**Computed change in volume per atom and distance to the site's neighbours across point defects in crystals that contain tungsten**

The following table gathers 8 point defects in crystals that contain tungsten, together with their change in volume per atom and distance to the site's neighbours as calculated at the PBE+D3(BJ) level in VASP.

| crystal | crystal structure | defect | change in volume (%) | mean distance to neighbours (Å) |
|---|---|---|---|---|
| NbWS4 | P-3m1 | 25% In | 2.83 | 2.580 |
| WMoSe4 | P-3m1 | 16.7% Bi | 3.50 | 2.807 |
| WMo3Se5S3 | P3m1 | 16.7% N | -2.32 | 2.068 |
| W3MoSe4S4 | Cm | 25% Cl | -1.04 | 2.544 |
| WMoTeS3 | P3m1 | Ga-doped, cell of 36 atoms | 0.94 | 2.730 |
| W2Mo2SeS7 | P3m1 | Cl-doped, cell of 48 atoms | -0.44 | 2.498 |
| W3MoSe6S2 | Pm | Bi-doped, cell of 24 atoms | 2.00 | 2.878 |
| W4Te3Se5 | P3m1 | Ga-doped, cell of 36 atoms | 0.99 | 2.740 |

The change in volume per atom is largest for WMoSe4 with 16.7% Bi, at 3.50 %, and smallest for WMo3Se5S3 with 16.7% N, at -2.32 %. There is a general tendency in the table for the change in volume per atom to increase as the distance to the site's neighbours increases. Contrary to this tendency, Ga-doped W4Te3Se5 has a larger distance to the site's neighbours than NbWS4 with 25% In (2.740 Å against 2.580 Å), while its change in volume per atom is smaller (0.99 % against 2.83 %).